**Longitudinal speed of sound, transverse speed of sound and Poisson's ratio of crystals that contain arsenic**

The following table gives calculated longitudinal speed of sound, transverse speed of sound and Poisson's ratio for 18 crystals that contain arsenic. The calculations used SevenNet-0 and were carried out with SevenNet.

```
crystal                longitudinal speed of sound (km/s)  transverse speed of sound (km/s)  Poisson's ratio
Sn4AsP3 (Pm-3m)                                      4.36                              2.47             0.26
Al4As3P (Pm-3m)                                      5.71                              3.08             0.30
Al4BAs5 (Imm2)                                       5.50                              2.95             0.30
GaIn4AsP4 (R3m)                                      4.27                              2.26             0.30
Al2Ga4As3P3 (P-4m2)                                  5.32                              2.80             0.31
Al2Ga4As3P3 (Cm)                                     5.27                              2.76             0.31
AlIn2As3 (Cm)                                        4.00                              2.09             0.31
Ga3InSbAs3 (Amm2)                                    3.78                              1.96             0.32
CaMgAsCl (Pmm2)                                      4.52                              2.31             0.32
ScAs (rock salt)                                     5.01                              2.51             0.33
TaNbAsP (Pm)                                         5.22                              2.57             0.34
MgSiAs2 (I-42d)                                      4.94                              2.38             0.35
Mg2SiGeAs4 (I-4)                                     4.48                              2.12             0.36
In4Sb2AsP (Pm)                                       3.21                              1.51             0.36
MgGeAs2 (I-42d)                                      4.13                              1.91             0.36
Lu2VAsS8 (I-4m2)                                     3.61                              1.60             0.38
CoNiAsP (P-3m1)                                      5.43                              2.10             0.41
NiGeAs (half-Heusler)                                4.41                              1.52             0.43
```

Of the crystals listed, Al4As3P has the highest transverse speed of sound (3.08 km/s) and In4Sb2AsP the lowest (1.51 km/s). A higher transverse speed of sound goes, for most of the crystals, with a higher longitudinal speed of sound. Sn4AsP3 and CoNiAsP run against the tendency: with a transverse speed of sound of 2.47 km/s against 2.10 km/s, Sn4AsP3 has the higher transverse speed of sound, whereas its longitudinal speed of sound, 4.36 km/s against 5.43 km/s, is lower. AlIn2As3 and NiGeAs also do not follow the tendency. The transverse speed of sound of AlIn2As3 is 2.09 km/s and that of NiGeAs is 1.52 km/s, so AlIn2As3 has the higher transverse speed of sound. Its longitudinal speed of sound, however, is 4.00 km/s, which is lower than the 4.41 km/s of NiGeAs.